### Crystals that contain carbon: calculated shear modulus, formation energy, mean nearest-neighbour distance and bulk modulus

This table gives the shear modulus, formation energy, mean nearest-neighbour distance and bulk modulus of 8 crystals that contain carbon. Every value was computed with PET-OMat-S using UPET 0.3.1.

| crystal | shear modulus (GPa) | formation energy (eV/atom) | mean nearest-neighbour distance (Å) | bulk modulus (GPa) |
|---|---|---|---|---|
| Ni2BC (Cc) | 45.38 | 0.1940 | 1.769 | 131.4 |
| Si8SnC3 (C222) | 68.53 | 0.3223 | 2.026 | 116.6 |
| TaNbCN (P-6) | 152.79 | -0.6966 | 2.113 | 274.7 |
| TaC (P6_3/mmc) | 69.40 | -0.4619 | 2.142 | 241.4 |
| Ta2NbC3 (P-6) | 120.43 | -0.1526 | 2.147 | 251.0 |
| HfNbCN (I4_1md) | 154.58 | -1.1218 | 2.235 | 257.2 |
| ZrTa6C7 (R-3m) | 181.85 | -0.6947 | 2.243 | 295.2 |
| Hf2Nb2PC2N (I4/mmm) | 128.88 | -0.7773 | 2.268 | 228.7 |

Values of formation energy range from -1.1218 eV/atom for HfNbCN up to 0.3223 eV/atom for Si8SnC3. Crystals with a higher shear modulus mostly have a lower formation energy, though there are exceptions. For ZrTa6C7 (shear modulus 181.85 GPa, formation energy -0.6947 eV/atom) and Hf2Nb2PC2N (shear modulus 128.88 GPa, formation energy -0.7773 eV/atom), the tendency fails: the higher shear modulus belongs to ZrTa6C7, yet its formation energy is higher. Si8SnC3 and TaC have nearly the same shear modulus (68.53 GPa and 69.40 GPa) but clearly different formation energy: 0.3223 eV/atom against -0.4619 eV/atom.